Calculated electron affinity, minimum direct gap and ionisation energy of 8 films with (001) faces that contain oxygen. Method HSE06, program unnamed. Prior structure relaxation: PBEsol.

```
crystal            crystal structure                     film  electron affinity (eV)  minimum direct gap (eV)  ionisation energy (eV)
La5Bi5Se2O18(001)                  –  10 Å, Se at the surface                    5.34                      0.9                   6.285
Ti2SeO3(001)                       –   9 Å, Se at the surface                    4.63                      2.9                   7.335
LuGaO3(001)                     C2/m                   17.9 Å                    4.09                      3.3                   7.357
MgTaNbO6(001)                P-42_1m                    9.2 Å                    5.46                      3.3                   8.771
Ti2SO3(001)                        –    9 Å, S at the surface                    4.78                      3.3                   7.946
HfTiO4(001)                     P2/c                   10.1 Å                    3.17                      3.8                   6.987
ZrTiO4(001)                     P2/c                    5.1 Å                    2.67                      4.2                   6.894
TiO2(001)                       Pnma                   18.0 Å                    3.36                      4.3                   7.587
```

Of all entries, TiO2(001) has the largest minimum direct gap and La5Bi5Se2O18(001) the smallest minimum direct gap, with 4.3 eV and 0.9 eV. Mostly, a crystal with a larger minimum direct gap has a smaller electron affinity. An exception is MgTaNbO6(001): its minimum direct gap is larger than that of Ti2SeO3(001) (3.3 eV against 2.9 eV), yet its electron affinity is larger (5.46 eV against 4.63 eV).